## Crystals that contain phosphorus and their calculated minimum optical phonon frequency and bulk modulus

Calculations with PBE in VASP provide the minimum optical phonon frequency and bulk modulus of the 14 crystals that contain phosphorus compiled below.

| crystal | min. optical phonon at Γ (cm⁻¹) | bulk modulus (GPa) |
|---|---|---|
| YPbPTe (P4/mmm) | −63.33 | 59 |
| MgIn2SbP (P6_3mc) | 25.65 | 43 |
| AlIn4As4P (R3m) | 32.94 | 53 |
| Al2In4As3P3 (P3m1) | 33.44 | 60 |
| GaIn2Sb2P (Imm2) | 41.15 | 44 |
| AlInBiP (Pmm2) | 44.51 | 48 |
| Al2InAsP2 (P3m1) | 54.75 | 69 |
| Ga4Sb3P (P-43m) | 60.83 | 50 |
| Al5AsP4 (R3m) | 62.91 | 79 |
| AlInAsP (Pmm2) | 80.20 | 64 |
| Al2Ga2P3N (Pm) | 81.89 | 87 |
| InB3P4 (P-43m) | 133.77 | 117 |
| InBPN (R3m) | 141.62 | 124 |
| NbP (WC type) | 324.65 | 185 |

A higher minimum optical phonon frequency generally goes with a higher bulk modulus in this set. GaIn2Sb2P and YPbPTe depart from this tendency. GaIn2Sb2P has the higher minimum optical phonon frequency (41.15 cm⁻¹ against −63.33 cm⁻¹), yet its bulk modulus (44 GPa) is lower than that of YPbPTe (59 GPa). Likewise, Ga4Sb3P has a higher minimum optical phonon frequency than Al2In4As3P3 (60.83 cm⁻¹ and 33.44 cm⁻¹, respectively), while the bulk modulus of Ga4Sb3P (50 GPa) is lower than that of Al2In4As3P3 (60 GPa). Among the entries, the highest bulk modulus belongs to NbP, at 185 GPa, and the lowest to MgIn2SbP, at 43 GPa. The 3 crystals that contain antimony have a mean bulk modulus of 46 GPa, the others one of 86 GPa. In the table, negative phonon frequencies denote imaginary frequencies. Where one occurs, the structure is not stable in the given form.